### Table of volume per atom and formation energy for crystals of space group Amm2

Calculated quantities: volume per atom and formation energy. Set: 7 crystals of space group Amm2. Method: WC. Program: SIESTA 5.4.2.

```
crystal     volume per atom (Å³)  formation energy (eV/atom)
K2Ta2P3Cl3                  22.1                       −0.71
Na5LiS6                     21.5                       −0.98
BaSrZn2O4                   14.5                       −2.25
CaZn3O4                     13.4                       −1.93
Sr2ZrTiO6                   13.0                       −3.44
BaTiO3                      12.8                       −3.39
BaSrTi2O6                   12.3                       −3.37
```

Of all entries, K2Ta2P3Cl3 has the largest volume per atom, 22.1 Å³, and BaSrTi2O6 the smallest, 12.3 Å³. On the whole, formation energy follows volume per atom. Entries with a larger volume per atom mostly show a higher formation energy. Compare Sr2ZrTiO6 (volume per atom 13.0 Å³, formation energy −3.44 eV/atom) with BaSrTi2O6 (volume per atom 12.3 Å³, formation energy −3.37 eV/atom). Here the crystal with the larger volume per atom has the lower formation energy. Of the crystals in the table, 3 contain titanium. Their mean volume per atom is 12.7 Å³, compared with 17.9 Å³ for the others.